For 10 crystals that contain nickel, the Fermi velocity and density of states near the Fermi level were computed with rev-vdW-DF2 using Quantum ESPRESSO, and the results are given in the table. Values of the mean atomic mass come from the chemical formula alone and are not outputs of the calculations.

```json
[
  {"crystal": "InNiSi", "structure": "I4mm", "mean atomic mass (u)": 67.2, "mean Fermi velocity (×10⁵ m/s)": 7.8, "DOS within 0.2 eV of the Fermi level (states/eV per atom)": 0.535},
  {"crystal": "NiTe", "structure": "R-3m", "mean atomic mass (u)": 93.1, "mean Fermi velocity (×10⁵ m/s)": 5.9, "DOS within 0.2 eV of the Fermi level (states/eV per atom)": 0.577},
  {"crystal": "NiPtS2", "structure": "R3m", "mean atomic mass (u)": 79.5, "mean Fermi velocity (×10⁵ m/s)": 4.8, "DOS within 0.2 eV of the Fermi level (states/eV per atom)": 0.585},
  {"crystal": "NiPtTeS", "structure": "R3m", "mean atomic mass (u)": 103.4, "mean Fermi velocity (×10⁵ m/s)": 4.6, "DOS within 0.2 eV of the Fermi level (states/eV per atom)": 0.684},
  {"crystal": "NiSe", "structure": "NiAs type", "mean atomic mass (u)": 68.8, "mean Fermi velocity (×10⁵ m/s)": 4.1, "DOS within 0.2 eV of the Fermi level (states/eV per atom)": 0.643},
  {"crystal": "NiSe", "structure": "wurtzite", "mean atomic mass (u)": 68.8, "mean Fermi velocity (×10⁵ m/s)": 3.7, "DOS within 0.2 eV of the Fermi level (states/eV per atom)": 1.096},
  {"crystal": "CoNiAsI", "structure": "P3m1", "mean atomic mass (u)": 79.9, "mean Fermi velocity (×10⁵ m/s)": 3.2, "DOS within 0.2 eV of the Fermi level (states/eV per atom)": 0.851},
  {"crystal": "NiSe", "structure": "P4/nmm", "mean atomic mass (u)": 68.8, "mean Fermi velocity (×10⁵ m/s)": 3.0, "DOS within 0.2 eV of the Fermi level (states/eV per atom)": 1.123},
  {"crystal": "Ni2AsI", "structure": "R3m", "mean atomic mass (u)": 79.8, "mean Fermi velocity (×10⁵ m/s)": 2.6, "DOS within 0.2 eV of the Fermi level (states/eV per atom)": 1.114},
  {"crystal": "Ni2AsCl", "structure": "P4mm", "mean atomic mass (u)": 56.9, "mean Fermi velocity (×10⁵ m/s)": 2.4, "DOS within 0.2 eV of the Fermi level (states/eV per atom)": 0.793}
]
```

The highest Fermi velocity belongs to InNiSi (7.8 ×10⁵ m/s), the lowest to Ni2AsCl (2.4 ×10⁵ m/s). A higher density of states near the Fermi level tends to go with a lower Fermi velocity, although the relation is not strict. Against this tendency, the Fermi velocity of NiSe (wurtzite) is higher than that of Ni2AsCl, 3.7 ×10⁵ m/s as opposed to 2.4 ×10⁵ m/s, even though NiSe (wurtzite) has the higher density of states near the Fermi level of the two (1.096 states/eV per atom as opposed to 0.793 states/eV per atom).